## A table of crystals of space group P-6 that contain germanium with their net spin moment per atom and lattice parameter c

The following table collects the net spin moment per atom and lattice parameter c for 8 crystals of space group P-6 that contain germanium. Every entry comes from a calculation with PBE in VASP.

```
crystal      net moment per atom (μB)  c (Å)
Co6SiGeSn                        0.55  3.562
Co3Pd3Si2Ge                      0.26  3.623
Y2Co12Ge7                        0.15  3.761
Pd3Ru3Si2Ge                      0.11  3.698
Lu2Co12Ge7                       0.11  3.727
Ti3Co3SiGe2                      0.06  3.762
Ti3Co3Si2Ge                      0.04  3.702
V9Co3Ge7                         0.00  3.540
```

Reading down the net spin moment per atom column, Co6SiGeSn has the largest value at 0.55 μB, and V9Co3Ge7 has the smallest at 0.00 μB. Plotting net spin moment per atom against lattice parameter c for this table would show a scatter without a clear trend.